## Crystals that contain mercury: mean nearest-neighbour distance and density

The following table reports calculated mean nearest-neighbour distance and density for 10 crystals that contain mercury. The calculations were made with CHGNet 0.3.0, and the chgnet package was used throughout. The values of mean atomic mass are taken from the formula of each crystal and were not calculated.

```
crystal               structure  mean nearest-neighbour distance (Å)  density (g/cm³)  mean atomic mass (u)
Cu2HgSnS4                   I-4                                 2.37              5.5                 71.83
MgCdHg3S5                  Imm2                                 2.55              5.7                 89.88
RbHgF3         cubic perovskite                                 2.50              5.8                 68.61
Ba2Ca2Cu3HgO8            P4/mmm                                 2.13              6.0                 54.63
ZnHg2Te3                   Imm2                                 2.74              6.9                141.56
ZnHg4Se5                    R3m                                 2.64              7.2                126.26
Hg2TeSe                     R3m                                 2.78              7.5                151.94
HgSe                zinc blende                                 2.72              7.5                139.78
SrAg2Hg                    Cmcm                                 2.99              8.3                125.99
TiHgO3                     Imma                                 2.04              8.4                 59.29
```

At the upper end of the range in mean nearest-neighbour distance stands SrAg2Hg, with 2.99 Å. At the lower end stands TiHgO3, with 2.04 Å. In general, a larger mean nearest-neighbour distance is accompanied by a higher mean atomic mass, though the relation is not strict. Compare SrAg2Hg and ZnHg2Te3: the mean nearest-neighbour distance is larger for SrAg2Hg (2.99 Å against 2.74 Å), whereas the mean atomic mass of SrAg2Hg is lower (125.99 u against 141.56 u). This does not follow the tendency.

Whether each of these crystals can actually be prepared is not established by such calculations. Some are known only as theoretical structures.